Crystals of space group P6_3/mmc: maximum zone-centre phonon frequency without LO shift and Young's modulus

Using PBE+D3(BJ) as implemented in the unnamed code, the maximum zone-centre phonon frequency without LO shift and Young's modulus of 6 crystals of space group P6_3/mmc were calculated. The results are shown below.

```
crystal	max. phonon at Γ, no LO shift (cm⁻¹)	Young's modulus (GPa)
GaS	357.8	53.4
GaSe	303.1	46.8
GaTe	281.4	42.3
InS	288.2	40.9
InSe	223.0	36.0
InTe	202.3	32.9
```

GaS shows the highest maximum zone-centre phonon frequency without LO shift in the table (357.8 cm⁻¹), while the lowest belongs to InTe (202.3 cm⁻¹). In general, the Young's modulus tends to be higher where the maximum zone-centre phonon frequency without LO shift is higher, though not in every case.

For InS (maximum zone-centre phonon frequency without LO shift 288.2 cm⁻¹, Young's modulus 40.9 GPa) and GaTe (maximum zone-centre phonon frequency without LO shift 281.4 cm⁻¹, Young's modulus 42.3 GPa), the tendency fails: the higher maximum zone-centre phonon frequency without LO shift belongs to InS, yet its Young's modulus is lower. Averaged over the 3 crystals that contain indium, the maximum zone-centre phonon frequency without LO shift is 237.8 cm⁻¹, compared with 314.1 cm⁻¹ for the rest.